For this part of the report, 9 crystals that contain lead were calculated with PBEsol in VASP, and their effective hole mass and minimum optical phonon frequency are given in the table.

```
crystal     structure  hole mass (mₑ)  min. optical phonon at Γ (cm⁻¹)
Cs2Pb2O3         R-3m             0.3                              -36
ZrHfPb2O6         R3m             0.8                              -83
ZrTiPb2O6       Fm-3m             0.4                             -141
CdPb3Se4         R-3m             0.2                               41
CdPbSeS          P3m1             0.7                               18
Cs2SnPbCl6     P4/mmm             0.1                              -59
ZrTiPb2O6        Imm2             0.5                              -68
PbF2             Pnma             1.7                               23
CdPb3S4          R-3m             0.3                               42
```

Across the table, the effective hole mass did not follow the minimum optical phonon frequency in any clear way. For the 3 crystals that contain zirconium, the mean minimum optical phonon frequency came to -97 cm⁻¹, compared with 5 cm⁻¹ for all the others.

A negative entry in the phonon table marked an imaginary frequency. We took this to mean that the structure was not stable as it was set up.